### Poisson's ratio and bulk modulus in a set of crystals of space group P-6m2

The table below lists Poisson's ratio and bulk modulus for 8 crystals of space group P-6m2, calculated with PBEsol in the unnamed plane-wave code.

```
crystal,Poisson's ratio,bulk modulus (GPa)
V2W3C5,0.25,359.9
TiMo2CN2,0.22,346.5
V2CN,0.33,273.4
Sc3AlN4,0.31,176.2
TiTaSi2,0.33,169.8
Nb2P3,0.27,156.4
CuAuSn2,0.35,92.1
Al3Cd,0.35,74.8
```

For the 3 entries that contain carbon, the mean Poisson's ratio is 0.27. The remaining entries give 0.32. Crystals with a higher Poisson's ratio tend to have a lower bulk modulus, though not in every case. Compare V2CN and Nb2P3: Poisson's ratio 0.33 and 0.27, bulk modulus 273.4 GPa and 156.4 GPa. Here the crystal with the higher Poisson's ratio has the higher bulk modulus, against the trend.